**Computed elastic constant C33 and elastic constant C12 of selected crystals that contain sulfur**

For each of 8 crystals that contain sulfur, the table records the elastic constant C33 and elastic constant C12 as calculated with rVV10 in the unnamed plane-wave code.

| crystal | structure | C33 (GPa) | C12 (GPa) |
|---|---|---|---|
| In2SeS | R3m | 38.50 | 22.39 |
| GeBi2Te2S2 | R3m | 39.44 | 29.20 |
| GeS | R3m | 39.48 | 31.93 |
| Cr2SiGeS6 | R3 | 41.39 | 36.26 |
| InGe2BiS5 | P3m1 | 44.19 | 49.43 |
| PbBi2Te2S2 | R-3m | 45.35 | 22.76 |
| Mo4TeS7 | P3m1 | 56.81 | 48.81 |
| TaMoS4 | P-6m2 | 58.93 | 60.43 |

A higher elastic constant C12 generally goes with a higher elastic constant C33 in this table, with some exceptions. The tendency does not hold for GeS and PbBi2Te2S2. With an elastic constant C12 of 31.93 GPa, GeS exceeds PbBi2Te2S2 (22.76 GPa), while its elastic constant C33 of 39.48 GPa is lower than the 45.35 GPa of PbBi2Te2S2.